Crystals of two elements compared by Fermi velocity and density

Calculated values of Fermi velocity and density for 11 crystals of two elements are collected in the table. The calculations used rev-vdW-DF2 in CP2K 2026.2. Only the formula is needed for the mean atomic mass, so this column is not a calculated result.

| crystal | structure | mean atomic mass (u) | mean Fermi velocity (×10⁵ m/s) | density (g/cm³) |
|---|---|---|---|---|
| Ga2Au | antifluorite | 112.1 | 11.1 | 9.492 |
| InSe | rock salt | 96.9 | 8.2 | 6.210 |
| CoSi2 | fluorite | 38.4 | 7.3 | 4.984 |
| VC | rock salt | 31.5 | 4.6 | 5.841 |
| MoC | zinc blende | 54.0 | 3.8 | 6.946 |
| TiTa | CsCl type | 114.4 | 3.8 | 11.022 |
| TaAl3 | I4/mmm | 65.5 | 3.4 | 6.839 |
| TiAl | I4_1/amd | 37.4 | 2.9 | 3.813 |
| TaSe2 | R3m | 113.0 | 2.6 | 8.432 |
| TiSn | P6_3/mmc | 83.3 | 2.5 | 5.057 |
| CdO | rock salt | 64.2 | 2.2 | 7.902 |

Here, knowing the Fermi velocity of a crystal says little about its density. The Fermi velocity is highest for Ga2Au (11.1 ×10⁵ m/s) and lowest for CdO (2.2 ×10⁵ m/s).